The table lists the defect formation energy and maximum shift of a host atom of 17 point defects in crystals that contain tungsten, calculated with rev-vdW-DF2 in VASP.

| crystal | crystal structure | defect | defect formation energy (eV) | max. shift of a host atom (Å) |
|---|---|---|---|---|
| WMoTe2S2 | P3m1 | Mo-on-W antisite, cell of 24 atoms | -0.5 | 0.012 |
| W2Mo2Te5Se3 | P3m1 | W-on-Mo antisite (site 1 of 2), cell of 36 atoms | 0.5 | 0.005 |
| WMo3Te8 | P-6m2 | Mo vacancy (site 2 of 2), cell of 35 atoms | 3.4 | 0.078 |
| WMo3S8 | Pmm2 | W-on-Mo antisite (site 2 of 3), cell of 24 atoms | 0.2 | 0.005 |
| WMoTe3Se | P3m1 | Mo-on-Te antisite (site 1 of 3), cell of 24 atoms | 3.9 | 0.270 |
| WMoTe2Se2 | P-6m2 | Te-on-Se antisite, cell of 24 atoms | 0.6 | 0.051 |
| NbWSeS3 | P3m1 | W-on-Se antisite, cell of 24 atoms | 4.6 | 0.321 |
| WMoSe4 | P-6m2 | H interstitial, cell of 25 atoms | 1.1 | 0.084 |
| WMo3Se8 | P-6m2 | Se vacancy (site 1 of 4), cell of 35 atoms | 3.1 | 0.094 |
| WMoTe2SeS | P3m1 | Mo vacancy (next to 3 Se and 3 Te), cell of 35 atoms | 3.9 | 0.180 |
| NbWTe4 | P-6m2 | Nb-on-W antisite, cell of 24 atoms | -1.2 | 0.042 |
| WTe2 | P6_3/mmc | Cu interstitial, cell of 25 atoms | 1.4 | 0.337 |
| NbWSe4 | P-6m2 | W-on-Nb antisite, cell of 24 atoms | 0.9 | 0.081 |
| NbW3SeS7 | P3m1 | S vacancy (site 7 of 7), cell of 35 atoms | 2.8 | 0.213 |
| WTeSe | P-6m2 | W-on-Se antisite, cell of 24 atoms | 5.6 | 0.184 |
| W2TeS3 | P3m1 | Te-on-W antisite (next to 6 S), cell of 24 atoms | 5.5 | 0.148 |
| W2Se3S | Pmn2_1 | S-on-W antisite (next to 6 Se), cell of 24 atoms | 4.5 | 0.207 |

The highest defect formation energy in the table belongs to the W-on-Se antisite in WTeSe, the lowest defect formation energy to the Nb-on-W antisite in NbWTe4. As a tendency, the defect formation energy is higher in those crystals whose maximum shift of a host atom is larger. Compare the Cu interstitial in WTe2 and the Te-on-W antisite in W2TeS3: the first has the larger maximum shift of a host atom, 0.337 Å against 0.148 Å, but its defect formation energy is lower, 1.4 eV against 5.5 eV. All defects are taken as neutral. Their energies are given for atoms exchanged with the pure elements.